Table of crystals of four elements with band gaps

I computed band gaps for 12 crystals of four elements with PBE+D4, using CP2K 2026.2. The results are in the table. The mean atomic mass is not computed. I derived it from the formula.

| crystal | band gap (eV) | mean atomic mass (u) |
|---|---|---|
| RbKMg2F6 (Fm-3m) | 6.83 | 28.72 |
| BaHgCl2F2 (R-3m) | 1.92 | 74.47 |
| NaAg2PS4 (I-42m) | 1.50 | 49.74 |
| AlGa6InN8 (P-42m) | 1.49 | 42.01 |
| Ga3InAs2P2 (Pm) | 0.66 | 66.97 |
| AlGaCu2O4 (Pc) | 0.23 | 35.97 |
| AlGa2InAs4 (R3m) | 0.17 | 72.62 |
| LaSbN2Cl2 (Pmm2) | 0.00 | 59.93 |
| AlGa2As2N (Imm2) | 0.00 | 55.05 |
| Li4Se6CO (P31m) | 0.00 | 44.13 |
| InBPN (P3m1) | 0.00 | 42.65 |
| InBAsN (P-6m2) | 0.00 | 53.64 |

I find no clear relation between the band gap and the mean atomic mass in this table.

With PBE+D4, calculated band gaps usually come out smaller than measured.